Fermi velocity, longitudinal speed of sound and bulk modulus of crystals that contain silicon

For 9 crystals that contain silicon, the Fermi velocity, longitudinal speed of sound and bulk modulus were calculated with PBEsol in CP2K and are given in the table.

```json
[
  {"crystal": "SiGe", "structure": "NiAs type", "mean Fermi velocity (×10⁵ m/s)": 11.437, "longitudinal speed of sound (km/s)": 4.977, "bulk modulus (GPa)": 76.08},
  {"crystal": "LiPd2Si", "structure": "Heusler", "mean Fermi velocity (×10⁵ m/s)": 7.443, "longitudinal speed of sound (km/s)": 5.217, "bulk modulus (GPa)": 159.29},
  {"crystal": "NbSi", "structure": "Cmmm", "mean Fermi velocity (×10⁵ m/s)": 7.290, "longitudinal speed of sound (km/s)": 6.595, "bulk modulus (GPa)": 176.95},
  {"crystal": "SiPb3", "structure": "P-4m2", "mean Fermi velocity (×10⁵ m/s)": 6.278, "longitudinal speed of sound (km/s)": 2.488, "bulk modulus (GPa)": 34.10},
  {"crystal": "NiPdSiGe", "structure": "Pmm2", "mean Fermi velocity (×10⁵ m/s)": 6.204, "longitudinal speed of sound (km/s)": 5.173, "bulk modulus (GPa)": 153.99},
  {"crystal": "W2SiGe", "structure": "P-6m2", "mean Fermi velocity (×10⁵ m/s)": 4.635, "longitudinal speed of sound (km/s)": 5.352, "bulk modulus (GPa)": 214.72},
  {"crystal": "MoSiC2", "structure": "P3m1", "mean Fermi velocity (×10⁵ m/s)": 3.620, "longitudinal speed of sound (km/s)": 8.242, "bulk modulus (GPa)": 223.72},
  {"crystal": "PtMoSi", "structure": "half-Heusler", "mean Fermi velocity (×10⁵ m/s)": 2.525, "longitudinal speed of sound (km/s)": 4.590, "bulk modulus (GPa)": 205.51},
  {"crystal": "TiCoSi", "structure": "half-Heusler", "mean Fermi velocity (×10⁵ m/s)": 1.517, "longitudinal speed of sound (km/s)": 6.765, "bulk modulus (GPa)": 173.73}
]
```

Crystals with a higher bulk modulus mostly have a higher longitudinal speed of sound as well. PtMoSi goes against this: its bulk modulus is higher than that of LiPd2Si (205.51 GPa against 159.29 GPa), yet its longitudinal speed of sound is lower (4.590 km/s against 5.217 km/s). Bulk modulus ranges from 34.10 GPa for SiPb3 to 223.72 GPa for MoSiC2.